Here 8 films that contain tungsten are set out with their work function and density of states near the Fermi level. None of these figures is measured: each was computed with PBE in GPAW with local orbitals. Before these calculations were made, each structure was relaxed using PBEsol.

```
crystal       crystal structure                    film  work function (eV)  DOS within 0.2 eV of the Fermi level (states/eV per atom)
TaNbW2(010)                   –  9 Å, Nb at the surface                4.64                                                        0.8
ZrWC2(11-20)              P-6m2                   4.6 Å                3.59                                                        0.8
TaW2Mo(010)                   –  9 Å, Mo at the surface                4.55                                                        0.7
TaW(010)                      –  9 Å, Ta at the surface                4.78                                                        0.8
TiTaW2(010)                   –  9 Å, Ti at the surface                4.56                                                        1.3
WMo(010)                   Cmmm                  11.1 Å                4.62                                                        0.7
W2Mo3(001)                 C2/m                   8.1 Å                4.07                                                        0.9
WMoSi4(100)                C2/m                  15.7 Å                4.46                                                        0.3
```

No crystal in the table exceeds the work function of TaW(010), which is 4.78 eV, and none falls below that of ZrWC2(11-20), which is 3.59 eV. No clear tendency links the work functions to the densities of states near the Fermi level of these crystals. The 4 crystals that contain tantalum have a mean work function of 4.63 eV, while the others average 4.19 eV.